### Calculated bulk modulus, density and maximum zone-centre phonon frequency without LO shift for crystals of space group I4mm

This table contains calculated values of bulk modulus, density and maximum zone-centre phonon frequency without LO shift for 9 crystals of space group I4mm. The calculations used PET-OMat-S and were carried out in UPET.

```
crystal     bulk modulus (GPa)  density (g/cm³)  max. phonon at Γ, no LO shift (cm⁻¹)
ZrHfGa6                   92.6            8.191                                 229.2
NbW2Si3Ge3               172.9            9.448                                 392.7
Fe2Co3Ni2                169.8            8.690                                 297.0
NaLiGaH2                  30.0            2.591                                1138.2
CoPtRuSi6                156.1            6.548                                 359.6
VSiGe                    150.0            6.051                                 309.5
TiTaVC3                  276.1            8.541                                 700.7
Fe2Co2Ni                 167.5            8.551                                 292.5
HfTiNbN3                 259.5            9.160                                 629.1
```

In general, where the density is higher, the bulk modulus is higher too. The tendency does not hold for NbW2Si3Ge3 compared with TiTaVC3. Although the density of NbW2Si3Ge3 is higher (9.448 g/cm³ against 8.541 g/cm³), its bulk modulus, 172.9 GPa, is lower than the 276.1 GPa of TiTaVC3. Fe2Co3Ni2 and TiTaVC3 have nearly the same density (8.690 g/cm³ and 8.541 g/cm³) but clearly different bulk moduli (169.8 GPa and 276.1 GPa). Of all entries, NbW2Si3Ge3 has the highest density, 9.448 g/cm³, and NaLiGaH2 the lowest, 2.591 g/cm³.